## Mean nearest-neighbour distance, formation energy and isotopically pure lattice thermal conductivity at 300 K of crystals that contain scandium

Each row gives one of 9 crystals that contain scandium, with the mean nearest-neighbour distance, formation energy and isotopically pure lattice thermal conductivity at 300 K calculated with PET-MAD-S 1.6 in UPET.

```
crystal            mean nearest-neighbour distance (Å)  formation energy (eV/atom)  lattice thermal conductivity at 300 K, single isotopes (W/(m K))
ScAl2GaN4 (P-42m)                                1.939                     −1.3834                                                              81.4
ScAlN2 (R3m)                                     1.943                     −1.6445                                                              75.3
ScInN2 (R3m)                                     2.120                     −0.9864                                                              62.8
ScGaN2 (Pmc2_1)                                  1.982                     −1.2672                                                              43.5
Sc3AlN4 (R-3m)                                   2.176                     −1.9981                                                              19.8
ScAl2InN4 (R-3m)                                 2.121                     −1.1880                                                              11.7
ScAlGaN3 (P3m1)                                  2.102                     −1.2640                                                              10.2
Sc3GaN4 (R-3m)                                   2.199                     −1.7129                                                               8.4
ScGa2InN4 (R-3m)                                 2.174                     −0.6109                                                               5.0
```

The isotopically pure lattice thermal conductivity at 300 K ranges from 5.0 W/(m K) for ScGa2InN4 to 81.4 W/(m K) for ScAl2GaN4. As a rule, the isotopically pure lattice thermal conductivity at 300 K is lower where the mean nearest-neighbour distance is larger, with some exceptions. Sc3AlN4 runs against this: its mean nearest-neighbour distance is larger than that of ScAlGaN3 (2.176 Å against 2.102 Å), yet its isotopically pure lattice thermal conductivity at 300 K is higher (19.8 W/(m K) against 10.2 W/(m K)). With almost equal mean nearest-neighbour distance, 2.120 Å for ScInN2 and 2.121 Å for ScAl2InN4, the two differ clearly in isotopically pure lattice thermal conductivity at 300 K: 62.8 W/(m K) against 11.7 W/(m K).